Computed Poisson's ratio, longitudinal speed of sound and minimum optical phonon frequency across crystals of space group C2/m

For 14 crystals of space group C2/m, the Poisson's ratio, longitudinal speed of sound and minimum optical phonon frequency were calculated with PET-OMAD-S using UPET, and the table gives the results. Unlike the other columns, the mean atomic mass follows directly from the formula.

| crystal | mean atomic mass (u) | Poisson's ratio | longitudinal speed of sound (km/s) | min. optical phonon at Γ (cm⁻¹) |
|---|---|---|---|---|
| CuAu3Sn4 | 141.2 | 0.3649 | 3.294 | 39.08 |
| YAg2PS4 | 58.0 | 0.3624 | 4.549 | -228.74 |
| Ag2SbPS4 | 62.1 | 0.3456 | 4.618 | -214.32 |
| W2Mo5 | 121.1 | 0.3350 | 5.570 | 145.32 |
| CdPb5S6 | 111.7 | 0.3152 | 3.416 | 44.23 |
| TaNb5C2N4 | 60.5 | 0.2947 | 7.163 | -70.15 |
| Pb5Se3S2 | 133.7 | 0.2945 | 3.152 | 34.12 |
| Hf3Ta2N5 | 96.7 | 0.2903 | 5.422 | 70.80 |
| Ta3NbC4 | 85.5 | 0.2828 | 6.230 | 84.50 |
| Hf3Ti2WN6 | 74.9 | 0.2809 | 6.336 | -92.60 |
| ZrTi6N7 | 34.0 | 0.2552 | 8.882 | 176.38 |
| Sc6As2S | 50.2 | 0.2541 | 5.761 | 94.44 |
| YAl2GaN4 | 33.6 | 0.2435 | 8.082 | 111.40 |
| Ti6CN5 | 30.8 | 0.2389 | 9.780 | 226.60 |

- As the longitudinal speed of sound increases, the Poisson's ratio mostly decreases.
- Compare Ag2SbPS4 with Pb5Se3S2: the longitudinal speed of sound is 4.618 km/s against 3.152 km/s, while the Poisson's ratio is 0.3456 against 0.2945, so Ag2SbPS4 has the higher Poisson's ratio despite the higher longitudinal speed of sound.
- The highest Poisson's ratio in the table belongs to CuAu3Sn4, at 0.3649, and the lowest to Ti6CN5, at 0.2389.

Negative values in the phonon table denote imaginary frequencies. They show that the structure is not stable in this form. These calculations say nothing about whether each crystal can be made, and some of them exist only on paper.